### Results for crystals of space group R-3m: minimum optical phonon frequency and maximum zone-centre phonon frequency without LO shift

Each row gives the calculated minimum optical phonon frequency and maximum zone-centre phonon frequency without LO shift for one of 9 crystals of space group R-3m. The calculations used PBE, run in SIESTA.

| crystal | min. optical phonon at Γ (cm⁻¹) | max. phonon at Γ, no LO shift (cm⁻¹) |
|---|---|---|
| AuPt | 57 | 165.5 |
| NaInO2 | −80 | 518.6 |
| Rb2Sn2O3 | −48 | 633.8 |
| ZrHf | 64 | 120.9 |
| Na2Sn2O3 | −156 | 679.9 |
| Zn3Au | 45 | 204.6 |
| Mg2SbBr | −35 | 237.2 |
| K2Sn2O3 | −101 | 654.0 |
| MgSnSe2 | 64 | 223.8 |

The minimum optical phonon frequency and the maximum zone-centre phonon frequency without LO shift broadly move in opposite directions across the table. An exception is MgSnSe2. With a higher minimum optical phonon frequency than AuPt (64 cm⁻¹ and 57 cm⁻¹), it has the higher maximum zone-centre phonon frequency without LO shift (223.8 cm⁻¹ and 165.5 cm⁻¹). Averaged over the 4 crystals that contain oxygen, the minimum optical phonon frequency is −96 cm⁻¹. The remaining crystals average 39 cm⁻¹.

A negative value in the frequency column marks an imaginary mode. Such a mode means that this form of the structure is not stable.